Calculated band gaps for crystals of space group Fm-3m

For 8 crystals of space group Fm-3m, the band gaps were calculated with PBE0 in VASP. The results are listed in the table below. The crystal structures were relaxed beforehand with PBEsol. The mean atomic mass is obtained from the formula alone and is not an outcome of the calculations.

<table>
<tr><th>crystal</th><th>mean atomic mass (u)</th><th>band gap (eV)</th></tr>
<tr><td>Rb2MnF6</td><td>38</td><td>6.424</td></tr>
<tr><td>K2MnF6</td><td>27</td><td>6.395</td></tr>
<tr><td>Na2MnF6</td><td>24</td><td>6.288</td></tr>
<tr><td>Cs2MnF6</td><td>48</td><td>6.162</td></tr>
<tr><td>TiSnPb2O6</td><td>68</td><td>4.878</td></tr>
<tr><td>Cs2InAgF6</td><td>60</td><td>4.763</td></tr>
<tr><td>Li6Br3N</td><td>30</td><td>4.152</td></tr>
<tr><td>Li3P</td><td>13</td><td>2.907</td></tr>
</table>

Here the band gap and the mean atomic mass do not vary together in any recognizable way.